### Computed formation energy and minimum direct gap across crystals of three elements

Here are calculated values for 8 crystals of three elements, covering formation energy and minimum direct gap, obtained with r2SCAN using GPAW. The mean atomic mass is included for reference and follows from the formula, not from any calculation.

| crystal | formation energy (eV/atom) | mean atomic mass (u) | minimum direct gap (eV) |
|---|---|---|---|
| GaSnF5 (Immm) | −2.593 | 40 | 4.366 |
| TiWO5 (I4mm) | −2.552 | 45 | 1.091 |
| Y2CdS4 (spinel) | −1.993 | 60 | 1.577 |
| InAsO4 (P3_121) | −1.457 | 42 | 3.204 |
| AlBN2 (Cm) | −1.119 | 16 | 3.348 |
| Tl2SeBr6 (Fm-3m) | −0.680 | 107 | 2.154 |
| Pb3TeSe2 (P-3m1) | −0.609 | 151 | 0.776 |
| GaIn3Te4 (I422) | −0.317 | 116 | 0.360 |

The minimum direct gap and the mean atomic mass broadly run against each other here: where the first is larger, the second is usually lower. The trend breaks for Tl2SeBr6 relative to TiWO5, where a larger minimum direct gap (2.154 eV rather than 1.091 eV) comes with a mean atomic mass that is higher, namely 107 u rather than 45 u. GaSnF5 has the largest minimum direct gap in the table at 4.366 eV, while GaIn3Te4 has the smallest at 0.360 eV.